Listed below are 8 films with (010) faces. For each, the minimum direct gap and electron affinity were obtained by calculation with HSE06@PBE in GPAW 26.7.0. All calculations use structures relaxed beforehand with PBE.

```json
[
  {"crystal": "GeSnTeS(010)", "crystal structure": "Cm", "film": "8.4 Å", "minimum direct gap (eV)": 1.5, "electron affinity (eV)": 3.709},
  {"crystal": "Si2Sn(010)", "crystal structure": "Imm2", "film": "12.4 Å, H-capped", "minimum direct gap (eV)": 1.2, "electron affinity (eV)": 3.591},
  {"crystal": "AlGaInAs3(010)", "crystal structure": "Imm2", "film": "6.2 Å", "minimum direct gap (eV)": 1.5, "electron affinity (eV)": 4.495},
  {"crystal": "Ca4AsPI2(010)", "crystal structure": "C2/m", "film": "4.4 Å", "minimum direct gap (eV)": 2.2, "electron affinity (eV)": 2.248},
  {"crystal": "Al4SbAs3(010)", "crystal structure": "Cm", "film": "8.3 Å", "minimum direct gap (eV)": 2.0, "electron affinity (eV)": 3.901},
  {"crystal": "CsPbBr3(010)", "crystal structure": "Pnma", "film": "4.7 Å", "minimum direct gap (eV)": 4.6, "electron affinity (eV)": 2.355},
  {"crystal": "K2Au2GeSe4(010)", "crystal structure": "–", "film": "10 Å, Se at the surface", "minimum direct gap (eV)": 2.3, "electron affinity (eV)": 3.461},
  {"crystal": "ZrGeO4(010)", "crystal structure": "Cmmm", "film": "10.1 Å", "minimum direct gap (eV)": 2.6, "electron affinity (eV)": 5.765}
]
```

Within this table, the electron affinity and the minimum direct gap show no clear relation. Of the crystals listed, 3 contain germanium. Their mean electron affinity is 4.312 eV, while that of the others is 3.318 eV. The largest electron affinity in the table belongs to ZrGeO4(010), with 5.765 eV, and the smallest to Ca4AsPI2(010), with 2.248 eV.